The table below lists the Debye temperature and density of 12 crystals that contain aluminium, as calculated with MACE-MPA-0 in MACE. The mean atomic mass follows from the formula and is therefore not a calculated result.

```
crystal	structure	elastic Debye temperature (K)	mean atomic mass (u)	density (g/cm³)
Al3AsN2	Cmc2_1	550.20	30.65	3.7
AlGa7C2O8	P1	423.34	37.06	4.4
NbAlO4	Cmmm	687.39	30.65	4.8
AlGa3SbAs3	Cm	277.83	72.83	4.8
AlGa3Sb2As2	Amm2	264.97	78.69	4.9
Al3Ga4InO12	P-3m1	576.47	33.33	5.2
Al3CuAg	R3m	310.90	50.47	5.3
AlIn3Sb3N	R3m	187.59	93.84	5.6
AlGa6InO12	P1	459.85	37.61	5.6
Sc3HfAl2Ga2	C2/m	383.14	63.35	5.6
Al2CoNi	Imm2	552.49	42.90	6.0
LiAlPtSn	F-43m	135.46	86.93	8.7
```

The highest Debye temperature is found for NbAlO4 and the lowest for LiAlPtSn. As the mean atomic mass increases, the Debye temperature mostly decreases. Compare Al2CoNi with AlGa7C2O8. The mean atomic mass is higher for Al2CoNi (42.90 u, against 37.06 u), while the Debye temperature of Al2CoNi is higher (552.49 K, against 423.34 K). For the 3 crystals that contain antimony, the Debye temperature averages 243.46 K, against 453.25 K for the other crystals.